### Computed formation energy, density and volume per atom for crystals that contain magnesium

Below are 10 crystals that contain magnesium. The columns give their formation energy, density and volume per atom. These values come from PET-OMAD-S calculations in UPET. Mean atomic mass is taken from the formula. It is not part of the computed results. These results do not tell us whether every crystal here can be made. Some of them exist only on paper.

| crystal | structure | formation energy (eV/atom) | density (g/cm³) | volume per atom (Å³) | mean atomic mass (u) |
|---|---|---|---|---|---|
| MgZnCd2Te4 | Pm | -0.48 | 5.3 | 32.40 | 103 |
| MgZn2CdTe4 | Pm | -0.48 | 5.2 | 30.83 | 97 |
| MgCd2Se3 | P3m1 | -0.78 | 4.9 | 27.48 | 81 |
| MgCd4SeS4 | I-4m2 | -0.77 | 4.5 | 24.91 | 68 |
| CaMg14Nb | P-6m2 | 0.08 | 2.2 | 22.50 | 30 |
| LiMgAs | Pnma | -0.73 | 3.0 | 19.54 | 35 |
| Mg2BeAsP | P3m1 | -0.43 | 3.1 | 17.61 | 33 |
| MgZn | CsCl type | -0.08 | 4.3 | 17.21 | 45 |
| Ca7MgC16 | Fmmm | 0.17 | 2.1 | 16.31 | 21 |
| YMg2B6 | R-3m | -0.27 | 3.6 | 10.41 | 22 |

The highest density belongs to MgZnCd2Te4, with 5.3 g/cm³. The lowest belongs to Ca7MgC16, with 2.1 g/cm³. The density mostly grows with the mean atomic mass. A few crystals may break this pattern.

An exception: LiMgAs has a mean atomic mass of 35 u, above the 22 u of YMg2B6. Its density, 3.0 g/cm³, is lower than the 3.6 g/cm³ of YMg2B6. Why is LiMgAs less dense than YMg2B6 despite its heavier atoms? The answer is the volume per atom. It is 19.54 Å³ for LiMgAs and 10.41 Å³ for YMg2B6. Density is the mean atomic mass over this volume. The volume difference is the whole reason. The 4 crystals that contain cadmium have a mean density of 5.0 g/cm³. The remaining crystals average 3.0 g/cm³.